This memo reports the density of states near the Fermi level and distance to the site's neighbours of 12 point defects in crystals that contain indium. All values were calculated with r2SCAN using VASP.

```
crystal	crystal structure	defect	DOS within 0.4 eV of the Fermi level (states/eV per atom)	mean distance to neighbours (Å)
Nb3In	Pm-3n	Hg-doped, cell of 32 atoms	1.23	2.97
SrInCdSb2	P3m1	25% Sn	0.22	2.93
LaIn5Ir	P4/mmm	Hg-doped, cell of 28 atoms	0.33	3.32
InAgSe2	R-3m	14.3% Zn	0.36	2.70
Sr2InPd2	C2/c	25% Pb	0.44	2.85
Al3InC3	P-6m2	16.7% N	0.19	2.04
Ga4In2Sb5As	Pm	20% Sn	0.15	2.75
InAu3	Pmmn	12.5% Sn	0.28	2.99
Hf2InC	P6_3/mmc	12.5% B	0.28	2.30
In2GeTe4	–	I-doped, sheet, cell of 28 atoms	0.21	3.09
In3AsP2	I4/mmm	Zn-doped, cell of 30 atoms	0.45	2.72
Al2In	CdI2 type	Ga-doped, cell of 27 atoms	0.39	3.01
```

Of the crystals in the table, Hg-doped Nb3In has the highest density of states near the Fermi level, at 1.23 states/eV per atom, and Ga4In2Sb5As with 20% Sn has the lowest, at 0.15 states/eV per atom. No clear relation between distance to the site's neighbours and density of states near the Fermi level is apparent in this table. Hg-doped Nb3In and SrInCdSb2 with 25% Sn have almost equal distances to the site's neighbours, 2.97 Å and 2.93 Å. Their densities of states near the Fermi level, however, are clearly different: 1.23 states/eV per atom and 0.22 states/eV per atom.